For 8 point defects in crystals that contain nickel, the table gives the substitution energy and change in volume per atom obtained from BEEF-vdW calculations in VASP.

```
crystal   crystal structure                      defect  substitution energy (eV)  change in volume (%)
HfNi2Si2             I4/mmm  Sn-doped, cell of 25 atoms                     2.168                  3.50
InNi3Sn2             P6/mmm  Mg-doped, cell of 36 atoms                    −0.080                 −0.35
Ni2Ge              P6_3/mmc  As-doped, cell of 36 atoms                     0.372                  0.29
NiSi2              fluorite  In-doped, cell of 48 atoms                     4.584                  4.37
AlNi7                 Fm-3m  Zn-doped, cell of 32 atoms                     1.103                  0.23
Co5NiS8               F-43m  Au-doped, cell of 56 atoms                     1.279                  1.55
NbAl5Ni2             I4/mmm  Co-doped, cell of 32 atoms                     0.067                 −0.26
AlNi              CsCl type  Mg-doped, cell of 32 atoms                     2.047                  2.45
```

Of all entries, In-doped NiSi2 shows the highest substitution energy and Mg-doped InNi3Sn2 the lowest, with 4.584 eV and −0.080 eV respectively. The substitution energy and the change in volume per atom tend to rise together: crystals with a higher substitution energy mostly show a larger change in volume per atom. An exception is Zn-doped AlNi7 against As-doped Ni2Ge: Zn-doped AlNi7 has the higher substitution energy of the two (1.103 eV against 0.372 eV), yet its change in volume per atom of 0.23 % is smaller than that of As-doped Ni2Ge (0.29 %).

The defects are neutral, and their energies are for atoms exchanged with the pure elements.